Table: distance to the site's neighbours, gap between filled and empty levels and change in volume per atom of point defects in crystals that contain oxygen

Here are distance to the site's neighbours, gap between filled and empty levels and change in volume per atom for 17 point defects in crystals that contain oxygen. None of these are measured. They were calculated with HSE06 in the unnamed plane-wave code.

| crystal | crystal structure | defect | mean distance to neighbours (Å) | gap between filled and empty levels (eV) | change in volume (%) |
|---|---|---|---|---|---|
| BaTiO3 | R3m | Br-doped, cell of 35 atoms | 2.49 | 0.0 | 5.761 |
| Mg2VO3 | Immm | S-doped, cell of 36 atoms | 2.31 | 3.2 | 4.494 |
| LuVO4 | I4_1/a | 3.12% Se | 2.22 | 2.6 | 4.253 |
| TiO2 | P4_2/mnm | Se-doped, cell of 48 atoms | 2.42 | 2.6 | 4.209 |
| BaWO4 | I4_1/a | 3.12% Se | 2.31 | 4.3 | 3.341 |
| BaO | NiAs type | P-doped, cell of 48 atoms | 3.03 | 1.4 | 3.092 |
| LaVO4 | P2_1/c | Sn-doped, cell of 24 atoms | 1.97 | 2.5 | 2.976 |
| SrO2 | Cmcm | 12.5% Ba | 2.64 | 4.4 | 2.687 |
| HfO2 | P4_2/nmc | Bi-doped, cell of 48 atoms | 2.16 | 1.1 | 1.488 |
| Sr2TiO4 | I4/mmm | Ta-doped, cell of 63 atoms | 1.97 | 0.0 | 0.961 |
| Bi2SeO2 | I4/mmm | 7.69% Te | 3.57 | 1.0 | 0.766 |
| CaVO2 | C2/m | Ti-doped, cell of 32 atoms | 2.21 | 1.9 | 0.411 |
| MgWO4 | P2/c | 25% Cu | 2.10 | 3.1 | 0.105 |
| ScTaO4 | P2/c | 25% Ir | 1.96 | 1.4 | -0.723 |
| SnO2 | rutile | 6.25% Pd | 2.00 | 3.2 | -0.816 |
| MgBi2O6 | P4_2/mnm | 6.25% As | 1.87 | 1.2 | -1.681 |
| Pb3O4 | Pbam | Al-doped, cell of 28 atoms | 1.99 | 0.0 | -4.688 |

3 crystals here contain titanium. Their mean gap between filled and empty levels is 0.9 eV. For the others, it is 2.2 eV. Is change in volume per atom related to gap between filled and empty levels in this table? Not in any clear way.